Defect formation energy and outward shift of the neighbours in point defects in crystals that contain tungsten

Using UPET 0.3.1 and PET-OMAD-S, I worked out the defect formation energy and outward shift of the neighbours of 19 point defects in crystals that contain tungsten. The results are gathered in the table.

| crystal | crystal structure | defect | defect formation energy (eV) | mean outward shift of neighbours (Å) |
|---|---|---|---|---|
| NbW2Si5Ge | Cm | Ge-on-W antisite (next to 2 Ge and 8 Si), cell of 27 atoms | 3.913 | 0.088 |
| W2Ge3 | I4/mmm | Ge-on-W antisite, cell of 25 atoms | 1.504 | 0.053 |
| WMoSi3Ge | P2_1/m | Si-on-W antisite, cell of 24 atoms | 3.785 | 0.039 |
| HfW5N6 | P-31m | W vacancy (site 3 of 3), cell of 35 atoms | -0.499 | 0.028 |
| ReWO6 | P4/mmm | W-on-Re antisite, cell of 32 atoms | -1.729 | 0.024 |
| W3Si4Ge2 | Fmm2 | Ge-on-Si antisite (next to 5 Si and 5 W), cell of 27 atoms | 0.644 | 0.021 |
| TaW2Mo2N5 | P-6m2 | Mo vacancy, cell of 39 atoms | -0.645 | 0.021 |
| WMoB4 | P-3m1 | B vacancy (site 3 of 4), cell of 47 atoms | 2.594 | 0.014 |
| WMo3N4 | P-6m2 | Mo vacancy (site 2 of 2), cell of 31 atoms | -0.115 | 0.004 |
| W2MoSi6 | C222 | Mo-on-W antisite, cell of 36 atoms | -0.566 | -0.004 |
| WMoO6 | P4mm | Mo-on-W antisite, cell of 32 atoms | 0.915 | -0.007 |
| WMo5 | P4/mmm | Mo vacancy (site 2 of 3), cell of 23 atoms | 3.112 | -0.018 |
| Zr3WMo2N6 | R3 | W-on-Mo antisite (site 2 of 2), cell of 36 atoms | 0.598 | -0.025 |
| WMo3 | R-3m | Mo vacancy, cell of 31 atoms | 3.155 | -0.026 |
| WMoB | P3m1 | B vacancy, cell of 26 atoms | 2.003 | -0.040 |
| WMoAs2P2 | Cm | Mo vacancy, cell of 35 atoms | 2.472 | -0.047 |
| Nb5W2 | I4/mmm | Nb vacancy (site 1 of 3), cell of 34 atoms | 2.752 | -0.056 |
| WMoC | I-4m2 | W vacancy, cell of 29 atoms | 2.702 | -0.057 |
| WB2 | P6_3/mmc | B vacancy (site 3 of 3), cell of 47 atoms | 0.063 | -0.094 |

I looked for a link between the defect formation energy and the outward shift of the neighbours in these crystals and did not find a clear one. Splitting the table in two, I get a mean defect formation energy of -0.165 eV for the 4 crystals that contain nitrogen and of 1.821 eV for the rest.